## Density of states near the Fermi level and work function computed for a set of films with (10-11) faces

The density of states near the Fermi level and work function of 9 films with (10-11) faces were computed at the PBE level with Quantum ESPRESSO 7.5. The table below collects the results.

| crystal | crystal structure | film | DOS within 0.2 eV of the Fermi level (states/eV per atom) | work function (eV) |
|---|---|---|---|---|
| IrRu(10-11) | R-3m | 4.7 Å | 1.60 | 5.150 |
| La3Ga4Ag2(10-11) | – | 9 Å, Ag at the surface | 0.85 | 3.436 |
| Al4Co(10-11) | R-3m | 9.8 Å | 0.60 | 4.072 |
| Al2Ni7S6(10-11) | – | 12 Å, Al at the surface | 0.55 | 5.158 |
| Pt3Te4(10-11) | R-3m | 6.9 Å | 0.44 | 4.744 |
| GeBi2Te2S2(10-11) | R-3m | 3.5 Å | 0.32 | 4.338 |
| AgAu(10-11) | R-3m | 10.1 Å | 0.27 | 4.773 |
| Sb(10-11) | R-3m | 7.2 Å | 0.16 | 4.464 |
| Ge2Sn(10-11) | P-3m1 | 10.5 Å, H-capped | 0.04 | 4.185 |

The largest work function was found for Al2Ni7S6(10-11), at 5.158 eV. The smallest work function belonged to La3Ga4Ag2(10-11), at 3.436 eV. No clear relation between density of states near the Fermi level and work function was seen in this table.